## The minimum direct gap, ionisation energy and electron affinity of films that contain sodium

This table gives the minimum direct gap, ionisation energy and electron affinity of 8 films that contain sodium. The figures were calculated, using WC within GPAW. Before these calculations, the structures were relaxed using PBEsol, which is not the method used for the values here.

```
crystal         crystal structure                     film  minimum direct gap (eV)  ionisation energy (eV)  electron affinity (eV)
Na3Bi(0001)              P6_3/mmc                    9.6 Å                      0.2                    2.82                     2.6
NaBiS2(11-20)                R-3m                    6.0 Å                      0.5                    4.49                     4.0
Na3PTeS3(001)                   –  14 Å, Te at the surface                      1.6                    5.62                     4.0
Na3PSeS3(001)                   –  14 Å, Se at the surface                      2.1                    5.76                     3.6
Na3PS4(001)                     –   14 Å, S at the surface                      2.4                    5.72                     3.3
Na3PS3O(001)                    –   14 Å, O at the surface                      2.4                    4.83                     2.4
NaLiAl2O4(010)               C2/m                    7.1 Å                      3.2                    5.29                     2.1
NaCl(110)               rock salt                    5.9 Å                      4.1                    6.03                     1.9
```

As a general trend, a crystal with a larger minimum direct gap tends to have a smaller electron affinity. Compare Na3PTeS3(001) with Na3Bi(0001). The minimum direct gap is 1.6 eV for Na3PTeS3(001) and 0.2 eV for Na3Bi(0001), so Na3PTeS3(001) has the larger minimum direct gap, but its electron affinity is larger: 4.0 eV against 2.6 eV.